### Volume per atom and density of crystals of space group Fddd

The table lists the volume per atom and density of 18 crystals of space group Fddd, calculated with PBE in VASP 6.6.1. Unlike the other columns, the mean atomic mass comes from the formula alone.

| crystal | volume per atom (Å³) | density (g/cm³) | mean atomic mass (u) |
|---|---|---|---|
| LiH2 | 6.77 | 0.73 | 3.0 |
| BN | 7.59 | 2.71 | 12.4 |
| VSi2 | 12.78 | 4.64 | 35.7 |
| SiO2 | 13.68 | 2.43 | 20.0 |
| TiSi2 | 14.16 | 4.07 | 34.7 |
| TaSi2 | 14.71 | 8.92 | 79.0 |
| AlP2 | 15.71 | 3.13 | 29.6 |
| ZrSi2 | 16.66 | 4.90 | 49.1 |
| Si | 18.54 | 2.52 | 28.1 |
| Ho2O | 19.70 | 9.72 | 115.3 |
| Ge | 22.19 | 5.43 | 72.6 |
| P | 22.62 | 2.27 | 31.0 |
| NbSn2 | 22.79 | 8.02 | 110.1 |
| Zr | 22.99 | 6.59 | 91.2 |
| LiSb2 | 24.74 | 5.60 | 83.5 |
| As | 25.18 | 4.94 | 74.9 |
| Sr2P | 40.72 | 2.80 | 68.7 |
| Rb | 93.61 | 1.52 | 85.5 |

Mean atomic mass and volume per atom tend to rise together: a higher mean atomic mass mostly means a larger volume per atom. The tendency fails for Ho2O compared with Sr2P: mean atomic mass 115.3 u against 68.7 u, yet volume per atom 19.70 Å³ against 40.72 Å³, so its volume per atom is smaller despite its higher mean atomic mass. The volume per atom is largest for Rb and smallest for LiH2, at 93.61 Å³ and 6.77 Å³.